## Crystals of space group I4/mmm: Young's modulus, Grüneisen parameter and c-axis thermal expansion coefficient at 300 K

Calculations with PBEsol in Quantum ESPRESSO provide the Young's modulus, Grüneisen parameter and c-axis thermal expansion coefficient at 300 K of the 13 crystals of space group I4/mmm gathered in the table below. The column of mean atomic masses is derived from the formulae and does not depend on the calculations.

```
crystal   Young's modulus (GPa)  mean atomic mass (u)  Grüneisen parameter at 300 K  c-axis thermal expansion coefficient at 300 K (×10⁻⁶/K)
Sc3AlN4                     398                    27                         2.417                                                        5
Sc2GaN3                     355                    34                         2.544                                                        6
NbW2                        322                   154                         1.578                                                        5
NbAl3                       261                    43                         1.514                                                       10
TiAl3                       218                    32                         1.507                                                       11
ScAu2                       144                   146                         2.168                                                       12
HfPd2                       121                   130                         2.182                                                       12
YC2                         118                    38                         1.535                                                        4
HfAu2                       110                   191                         2.301                                                       10
ScAg2                       108                    87                         1.887                                                       15
YAg2                         90                   102                         1.898                                                       11
BaCu2Se2                     67                    84                         2.363                                                       15
Ba2Hg                        27                   158                         0.960                                                       16
```

A tendency can be seen between the two properties, in that a larger c-axis thermal expansion coefficient at 300 K usually comes with a lower Young's modulus. A departure from this tendency is seen for NbAl3 and YC2. Of the two, NbAl3 has the larger c-axis thermal expansion coefficient at 300 K, 10 ×10⁻⁶/K compared with 4 ×10⁻⁶/K, whereas its Young's modulus, 261 GPa, is higher than the 118 GPa of YC2. The highest Young's modulus in the table belongs to Sc3AlN4 and the lowest to Ba2Hg, the two values being 398 GPa and 27 GPa. A mean Young's modulus of 292 GPa is found for the 3 crystals that contain aluminium, and of 146 GPa for the rest.